Listed are 12 crystals that contain aluminium with their minimum direct gap, effective electron mass, density and mean nearest-neighbour distance, each calculated with PBE in VASP 6.6.1.

| crystal | structure | minimum direct gap (eV) | electron mass (mₑ) | density (g/cm³) | mean nearest-neighbour distance (Å) |
|---|---|---|---|---|---|
| Sc3Al2InN6 | P4mm | 0.46 | 0.25 | 4.90 | 2.10 |
| AlGa3In4N8 | P-4 | 0.48 | 0.07 | 6.15 | 2.01 |
| SrAl2SnO6 | R32 | 0.69 | 0.24 | 5.49 | 1.98 |
| Al3Ga4As4P3 | R3m | 0.95 | 0.10 | 3.98 | 2.42 |
| Al2Ga5InP8 | Cm | 1.17 | 0.15 | 3.69 | 2.39 |
| AlGa3P4 | Cm | 1.40 | 0.19 | 3.58 | 2.38 |
| YAl2GaN4 | I4/mmm | 1.50 | 0.20 | 5.17 | 2.04 |
| Zn2Al3GaO8 | Cm | 2.20 | 0.30 | 4.68 | 1.92 |
| LuAl2BiO6 | R32 | 2.65 | 0.41 | 8.37 | 1.99 |
| AlP | zinc blende | 3.09 | 0.33 | 2.31 | 2.38 |
| Al5GaN6 | Cm | 3.57 | 0.28 | 3.69 | 1.91 |
| Al3InO6 | R-3 | 3.63 | 0.35 | 4.93 | 1.91 |

In the table, the largest minimum direct gap belongs to Al3InO6 (3.63 eV) and the smallest minimum direct gap to Sc3Al2InN6 (0.46 eV). A larger minimum direct gap mostly goes with a larger effective electron mass. An exception is Al2Ga5InP8: its minimum direct gap is larger than that of Sc3Al2InN6 (1.17 eV against 0.46 eV), yet its effective electron mass is smaller (0.15 mₑ against 0.25 mₑ). AlGa3P4 and SrAl2SnO6 form another exception. Although the minimum direct gap of AlGa3P4 is larger (1.40 eV against 0.69 eV), its effective electron mass is smaller (0.19 mₑ against 0.24 mₑ).